## Ionisation energy and band gap across a set of films that contain selenium

Using SIESTA 5.4.2 with revPBE, the ionisation energy and band gap were calculated for 9 films that contain selenium, and the results are gathered in the table. The geometries were taken from an earlier relaxation carried out with PBEsol.

| crystal | crystal structure | film | ionisation energy (eV) | band gap (eV) |
|---|---|---|---|---|
| Si5Se2O8(10-10) | – | 7 Å, Se at the surface | 5.881 | 1.3 |
| Zr2SeO3(100) | – | 10 Å, Se at the surface | 5.598 | 0.7 |
| HgCdSe2(11-20) | P3m1 | 8.7 Å | 5.570 | 1.4 |
| Cd3TeSeS(11-20) | P3m1 | 8.7 Å | 5.483 | 1.7 |
| ZnHgTeSe(11-20) | R3m | 4.3 Å | 5.314 | 2.0 |
| Pb4TeSe3(100) | C2/m | 21.4 Å | 4.906 | 0.7 |
| Tl3AsSe3(11-20) | R3m | 4.9 Å | 4.271 | 1.8 |
| Pb5Te3Se2(010) | C2/m | 6.3 Å | 4.254 | 1.1 |
| Mg6Te5Se(10-10) | P-3m1 | 7.1 Å | 3.902 | 1.1 |

The ionisation energy spans from 3.902 eV for Mg6Te5Se(10-10) up to 5.881 eV for Si5Se2O8(10-10). For these crystals, the ionisation energy and the band gap appear to vary independently of each other. Although Tl3AsSe3(11-20) and Pb5Te3Se2(010) are almost identical in ionisation energy (4.271 eV versus 4.254 eV), they differ noticeably in band gap (1.8 eV versus 1.1 eV).